For 8 crystals that contain yttrium, the density, formation energy, band gap and bulk modulus given below were calculated with PBEsol using VASP.

| crystal | structure | density (g/cm³) | formation energy (eV/atom) | band gap (eV) | bulk modulus (GPa) |
|---|---|---|---|---|---|
| YBiO3 | P-3m1 | 8.06 | −2.422 | 2.05 | 139 |
| CaYPS | P4/mmm | 3.60 | −1.888 | 0.00 | 76 |
| Y2ScN3 | P-3m1 | 5.53 | −1.911 | 0.00 | 181 |
| YPd3B | Pm-3m | 9.01 | −0.634 | 0.00 | 161 |
| YFeNiSi2 | I-4m2 | 5.98 | −0.841 | 0.00 | 155 |
| Y3AlC | Pm-3m | 4.48 | −0.451 | 0.00 | 83 |
| YInO3 | R3c | 6.19 | −2.642 | 2.66 | 151 |
| YSc2InN4 | R-3m | 5.90 | −1.436 | 0.64 | 191 |

- Crystals with a larger band gap generally have a lower formation energy.
- Although the band gap of YSc2InN4 is larger than that of Y2ScN3 (0.64 eV against 0.00 eV), its formation energy is higher (−1.436 eV/atom against −1.911 eV/atom).
- Of the crystals listed, Y3AlC has the highest formation energy (−0.451 eV/atom) and YInO3 the lowest formation energy (−2.642 eV/atom).